This table covers 18 crystals that contain magnesium. For each it gives density, longitudinal speed of sound and elastic constant C11, as calculated with PBE using VASP 6.6.1.

```
crystal             density (g/cm³)  longitudinal speed of sound (km/s)  C11 (GPa)
MgPbO3 (R3c)                    7.4                                 5.2     220.56
MgPb3Se4 (R-3m)                 7.2                                 3.4      77.75
BaMg2Bi2 (P-3m1)                5.7                                 3.2      60.44
Mg2ZnCdO4 (R3m)                 5.6                                 6.5     247.21
Mg2HgTe2Se (I-4m2)              5.0                                 3.3      61.08
MgZnCdTe3 (P3m1)                4.8                                 3.4      59.41
Mg2BeCd2Te5 (R3m)               4.7                                 3.5      55.37
MgGeN2 (P3m1)                   4.2                                 7.2     234.26
MgZnAl4O8 (F-43m)               4.0                                 9.0     266.17
MgCdSeS (P3m1)                  3.9                                 4.3      72.83
MgZnCd2S4 (I-4)                 3.9                                 4.7      74.36
Mg2TeS (P4/mmm)                 3.8                                 5.3     107.89
MgCd2S3 (P6_3mc)                3.8                                 4.5      79.47
MgTe (wurtzite)                 3.7                                 3.7      51.35
Mg3ZnO4 (P3m1)                  3.4                                 7.3     188.47
Mg3As2 (P-3m1)                  3.4                                 5.0      96.92
Mg5Te2SeS2 (I-4m2)              3.1                                 4.5      70.94
Y2MgS4 (P-6m2)                  2.8                                 4.8      59.82
```

The longitudinal speed of sound ranges from 3.2 km/s for BaMg2Bi2 to 9.0 km/s for MgZnAl4O8. Where the longitudinal speed of sound is higher, the elastic constant C11 is mostly higher as well. Y2MgS4 and MgPb3Se4 go against this. The longitudinal speed of sound of Y2MgS4 is higher, 4.8 km/s against 3.4 km/s. Yet its elastic constant C11 is lower, 59.82 GPa against 77.75 GPa. The volumes here come from PBE. They are usually slightly larger than measured, and the densities slightly lower.